### Comparison of energy above the bulk and mean nearest-neighbour distance across sheets that contain sulfur

The values of energy above the bulk and mean nearest-neighbour distance shown here for 12 sheets that contain sulfur come from PET-MAD-S 1.6+D3(BJ) calculations carried out in UPET 0.3.1.

| crystal | form | energy above the bulk (J/m²) | mean nearest-neighbour distance (Å) |
|---|---|---|---|
| Ta2NiS5 | single layer | 0.41 | 2.337 |
| SiSeS | 3 layers | 0.40 | 2.368 |
| Hf2TiS6 | 2 layers | 0.41 | 2.475 |
| HfPtSe2S2 | 2 layers | 0.39 | 2.476 |
| AlGa2In3Se3S3 | 3 layers | 0.31 | 2.480 |
| Ge2SnSe3S3 | single layer | 0.33 | 2.496 |
| MoTeS | single layer | 0.41 | 2.501 |
| Zr2Hf3S10 | single layer | 0.34 | 2.547 |
| Sn3SeS5 | 2 layers | 0.31 | 2.580 |
| HfSeS | 2 layers | 0.35 | 2.584 |
| Sn3Se2S4 | single layer | 0.29 | 2.594 |
| In4Te2SeS | 2 layers | 0.29 | 2.700 |

Of all the entries, In4Te2SeS comes out with the largest mean nearest-neighbour distance (2.700 Å) and Ta2NiS5 with the smallest mean nearest-neighbour distance (2.337 Å). The mean nearest-neighbour distance and the energy above the bulk run roughly against each other in this table, in that a larger mean nearest-neighbour distance usually comes with a lower energy above the bulk. Comparing HfSeS and AlGa2In3Se3S3 shows an exception. The mean nearest-neighbour distance is larger for HfSeS (2.584 Å) than for AlGa2In3Se3S3 (2.480 Å). The energy above the bulk, however, is higher for HfSeS (0.35 J/m²) than for AlGa2In3Se3S3 (0.31 J/m²). Another counter-example: although MoTeS has a larger mean nearest-neighbour distance than HfPtSe2S2 (2.501 Å and 2.476 Å respectively), its energy above the bulk is higher, at 0.41 J/m² compared with 0.39 J/m². The mean nearest-neighbour distance of Hf2TiS6 and of AlGa2In3Se3S3 is nearly identical, at 2.475 Å and 2.480 Å, yet the energy above the bulk is 0.41 J/m² for Hf2TiS6 and 0.31 J/m² for AlGa2In3Se3S3.